For 10 crystals of three elements, I calculated the volume per atom, transverse speed of sound and longitudinal speed of sound with PBEsol in VASP 6.6.1, and the results are in the table below.

<table>
<tr><th>crystal</th><th>structure</th><th>volume per atom (Å³)</th><th>transverse speed of sound (km/s)</th><th>longitudinal speed of sound (km/s)</th></tr>
<tr><td>ZrSi2N3</td><td>P-3m1</td><td>9.25</td><td>5.41</td><td>9.110</td></tr>
<tr><td>Mg6HgO7</td><td>I4/mmm</td><td>10.40</td><td>3.80</td><td>6.831</td></tr>
<tr><td>MgTi2O4</td><td>spinel</td><td>10.70</td><td>3.75</td><td>8.016</td></tr>
<tr><td>TiWN</td><td>P3m1</td><td>11.94</td><td>3.55</td><td>6.394</td></tr>
<tr><td>CaMgSe2</td><td>P4/mmm</td><td>23.02</td><td>3.05</td><td>5.158</td></tr>
<tr><td>Ga2In3P5</td><td>C2</td><td>23.11</td><td>2.92</td><td>5.197</td></tr>
<tr><td>AgGaS2</td><td>P3m1</td><td>18.34</td><td>2.15</td><td>4.666</td></tr>
<tr><td>NiBiSe</td><td>P2_13</td><td>19.39</td><td>2.15</td><td>4.021</td></tr>
<tr><td>NaAgBr2</td><td>P4/mmm</td><td>23.98</td><td>1.55</td><td>3.216</td></tr>
<tr><td>Rb4Br3F</td><td>Pm-3m</td><td>37.07</td><td>1.52</td><td>2.749</td></tr>
</table>

The largest volume per atom belongs to Rb4Br3F (37.07 Å³), while ZrSi2N3 has the smallest (9.25 Å³). There is a tendency for a higher transverse speed of sound to come with a smaller volume per atom. Against this, CaMgSe2 has a higher transverse speed of sound than AgGaS2 (3.05 km/s against 2.15 km/s), while its volume per atom is larger: 23.02 Å³ against 18.34 Å³.